The band gap, interlayer binding energy and layer spacing of 10 sheets that contain sulfur were computed at the LDA level with GPAW 26.7.0. The table below gives the results.

| crystal | form | band gap (eV) | binding energy of the two layers (J/m²) | layer spacing (Å) |
|---|---|---|---|---|
| Ga2SeS | parallel, S over Se | 1.90 | 0.06 | 8.4612 |
| In2SeS | parallel, S over Se | 1.34 | 0.07 | 8.8579 |
| WSeS | parallel, S over Se | 1.16 | 0.08 | 6.9566 |
| WS2 | turned 180°, S over S | 1.71 | 0.08 | 6.7462 |
| HfSeS | parallel, S over Hf | 0.36 | 0.15 | 6.0346 |
| NbS2 | parallel, S over S | 0.00 | 0.16 | 6.3002 |
| WTeS | turned 180°, S over a hollow | 0.25 | 0.17 | 6.6441 |
| SnS2 | turned 180°, S over a deeper S | 1.32 | 0.17 | 5.7115 |
| HfTeS | turned 180°, Te over Te | 0.00 | 0.20 | 6.2663 |
| TaS2 | parallel, S over a deeper S | 0.00 | 0.32 | 5.7070 |

The interlayer binding energy mostly fell as the band gap rose across the table. SnS2 and HfSeS went against this tendency. SnS2 had the larger band gap (1.32 eV against 0.36 eV), yet its interlayer binding energy (0.17 J/m²) was higher than that of HfSeS (0.15 J/m²).